This table reports the density and lattice parameter a of 11 crystals of the NiAs type, calculated with TM using VASP 6.6.1. Mean atomic masses were obtained from the formulas and are not outputs of the calculations.

| crystal | mean atomic mass (u) | density (g/cm³) | a (Å) |
|---|---|---|---|
| TiSi | 38.0 | 4.307 | 2.8574 |
| BP | 20.9 | 3.495 | 3.0245 |
| TiGe | 60.2 | 5.706 | 3.5400 |
| TiSn | 83.3 | 6.441 | 3.7901 |
| PtAs | 135.0 | 12.855 | 3.8482 |
| AlSb | 74.4 | 5.464 | 4.0873 |
| PtSn | 156.9 | 13.060 | 4.1167 |
| PtSb | 158.4 | 12.910 | 4.1509 |
| MgTe | 76.0 | 4.928 | 4.1702 |
| AuSn | 157.8 | 11.701 | 4.3249 |
| PtBi | 202.0 | 14.816 | 4.3678 |

- With 4.3678 Å, PtBi shows the largest lattice parameter a in the table, while the smallest lattice parameter a, 2.8574 Å, belongs to TiSi.
- Crystals with a higher mean atomic mass tend to have a larger lattice parameter a as well.
- Compared with AlSb, TiSn has a higher mean atomic mass (83.3 u vs. 74.4 u) and still a smaller lattice parameter a (3.7901 Å vs. 4.0873 Å), contrary to the trend.
- Averaged over the 3 entries that contain titanium, the lattice parameter a is 3.3958 Å, whereas the remaining crystals average 4.0113 Å.